The density of states near the Fermi level and work function of 17 films with (110) faces were determined by LDA calculations in VASP 6.6.1 and are presented below. Structural relaxation preceded the present calculations and was carried out with PBE.

| crystal | crystal structure | film | DOS within 0.2 eV of the Fermi level (states/eV per atom) | work function (eV) |
|---|---|---|---|---|
| ZnAgPt2(110) | P4/mmm | 8.1 Å | 0.5 | 5.242 |
| ScTaFeCo(110) | P4mm | 8.7 Å | 0.8 | 4.345 |
| MoSiGe(110) | I4mm | 11.6 Å | 0.6 | 4.488 |
| MnCo2Ni(110) | Pmm2 | 8.2 Å | 1.6 | 5.073 |
| Ta2AlCu(110) | Pmmm | 9.3 Å | 0.8 | 4.838 |
| ZrTaC2(110) | P4/mmm | 9.2 Å | 0.2 | 3.814 |
| Sc2BC2(110) | I4/mmm | 9.4 Å | 0.3 | 3.639 |
| V2BC(110) | P4/mmm | 4.2 Å | 0.6 | 4.887 |
| Al2NiCu(110) | P4/mmm | 4.1 Å | 0.4 | 4.840 |
| MoB4(110) | Immm | 7.6 Å | 0.3 | 5.309 |
| Sc3PSe2(110) | – | 12 Å, P at the surface | 0.6 | 4.005 |
| NiCuAgSn(110) | F-43m | 6.6 Å | 0.5 | 4.903 |
| HfTaSi(110) | Fmmm | 8.9 Å | 0.8 | 4.060 |
| ScGa(110) | CsCl type | 14.2 Å | 0.7 | 4.040 |
| LiNi2Sn(110) | Heusler | 6.4 Å | 0.6 | 4.383 |
| Ti2AlGa(110) | Pmmm | 6.9 Å | 1.2 | 4.525 |
| InSe(110) | rock salt | 4.2 Å | 0.5 | 5.241 |

Among the crystals considered, MoB4(110) has the largest work function (5.309 eV), while Sc2BC2(110) has the smallest (3.639 eV). The work function and the density of states near the Fermi level do not appear to be correlated in any systematic way for these crystals.